Using PBE+D3 in GPAW, density, minimum direct gap, volume per atom and formation energy were calculated for 8 crystals that contain nitrogen, and the table gives the results.

| crystal | density (g/cm³) | minimum direct gap (eV) | volume per atom (Å³) | formation energy (eV/atom) |
|---|---|---|---|---|
| AlBPN (R3m) | 2.98 | 1.651 | 11.5 | -0.788 |
| MgSiN2 (R3m) | 3.06 | 1.558 | 10.9 | -0.883 |
| MgGeN2 (R3m) | 4.27 | 0.148 | 12.1 | -0.439 |
| GaBPN (R3m) | 4.32 | 0.692 | 12.1 | -0.457 |
| GaAlN2 (P3m1) | 4.59 | 2.693 | 11.3 | -0.936 |
| ZnSiN2 (R3m) | 4.75 | 0.662 | 10.6 | -0.510 |
| ZnSiN2 (P3m1) | 4.75 | 0.694 | 10.6 | -0.496 |
| Ga3InN4 (P-43m) | 6.14 | 0.870 | 12.8 | -0.308 |

A tendency is clear: where the formation energy is higher, the minimum direct gap is mostly smaller. Compare Ga3InN4 with ZnSiN2 (R3m): Ga3InN4 has the higher formation energy, -0.308 eV/atom against -0.510 eV/atom, and still its minimum direct gap (0.870 eV) is larger than that of ZnSiN2 (R3m) (0.662 eV). Looking at the minimum direct gap alone, the range runs from 0.148 eV for MgGeN2 to 2.693 eV for GaAlN2.